This table collects calculated values for 10 crystals that contain lead. The properties shown are volume per atom and formation energy, and every value comes from SevenNet-l3i5 calculations in SevenNet.

| crystal | structure | volume per atom (Å³) | formation energy (eV/atom) |
|---|---|---|---|
| Pb4Te2SeS | Pmm2 | 31.9 | -0.47 |
| Pb2SeS | P4/nmm | 28.6 | -0.55 |
| SnPb5Se2S4 | C2/m | 27.7 | -0.52 |
| InPb2BiO6 | Fm-3m | 15.3 | -1.01 |
| HfSnPb2O6 | P4/mmm | 14.2 | -1.96 |
| TaPb2AsO6 | Fm-3m | 14.1 | -1.59 |
| SrZrTiPbO6 | Pm | 14.1 | -2.77 |
| ScTaPb2O6 | P4/mmm | 13.8 | -2.33 |
| ZrTiPb2O6 | P4/mcc | 13.6 | -2.34 |
| SiPbO3 | cubic perovskite | 10.5 | -1.75 |

The volume per atom and the formation energy tend to go together here. In most cases, a crystal whose volume per atom is larger also has a formation energy that is higher, although there can be exceptions. We can see an exception when we compare SrZrTiPbO6 with SiPbO3. SrZrTiPbO6 has the larger volume per atom (14.1 Å³ against 10.5 Å³), and yet its formation energy of -2.77 eV/atom is lower than the -1.75 eV/atom of SiPbO3.

The crystal with the highest formation energy is Pb4Te2SeS (-0.47 eV/atom), and the one with the lowest formation energy is SrZrTiPbO6 (-2.77 eV/atom). Taking the mean formation energy over the 3 crystals that contain sulfur gives -0.51 eV/atom. For the remaining crystals, the mean is -1.96 eV/atom.